**Crystals that contain gallium, calculated band gap and volume per atom**

This table holds calculated band gap and volume per atom for 16 crystals that contain gallium. The method is TPSS, and the program is VASP. The mean atomic mass is derived from the formula alone.

| crystal | structure | band gap (eV) | mean atomic mass (u) | volume per atom (Å³) |
|---|---|---|---|---|
| Al7GaN8 | Pmm2 | 3.2 | 23.2 | 10.7 |
| Sc3GaN4 | R-3m | 0.5 | 32.6 | 11.0 |
| GaInN2 | P4/mmm | 0.0 | 53.1 | 11.5 |
| Al4GaInN6 | Pm | 2.0 | 31.4 | 11.5 |
| Al3Ga2InN6 | Pm | 1.8 | 34.9 | 11.7 |
| GaInO3 | C2/m | 1.4 | 46.5 | 11.8 |
| Ga3InO6 | Cm | 1.7 | 42.0 | 11.9 |
| Ga5InN6 | Pm | 0.9 | 45.6 | 12.3 |
| LiGaAgPt | F-43m | 0.0 | 94.9 | 15.1 |
| Ga6SbP5 | P3m1 | 0.0 | 57.9 | 21.9 |
| Al2GaAs2P | P3m1 | 1.3 | 50.8 | 22.4 |
| Ga2S3 | Cc | 2.0 | 47.1 | 22.5 |
| GaInP2 | P-4m2 | 0.9 | 61.6 | 23.3 |
| LaGa2 | P6/mmm | 0.0 | 92.8 | 23.5 |
| GaInS3 | Cc | 1.6 | 56.1 | 25.6 |
| GaInAs2 | P-4m2 | 0.0 | 83.6 | 26.2 |

Volume per atom ranges from 10.7 Å³ for Al7GaN8 to 26.2 Å³ for GaInAs2. As volume per atom rises, mean atomic mass mostly rises too. GaInS3 and LiGaAgPt break the pattern. The volume per atom of GaInS3 is larger (25.6 Å³ against 15.1 Å³), but its mean atomic mass is lower (56.1 u against 94.9 u). The volume per atom of GaInP2 (23.3 Å³) is close to that of LaGa2 (23.5 Å³). Their mean atomic masses, 61.6 u and 92.8 u, are not. Mean volume per atom: 11.4 Å³ for the 6 crystals that contain nitrogen, 20.4 Å³ for the rest.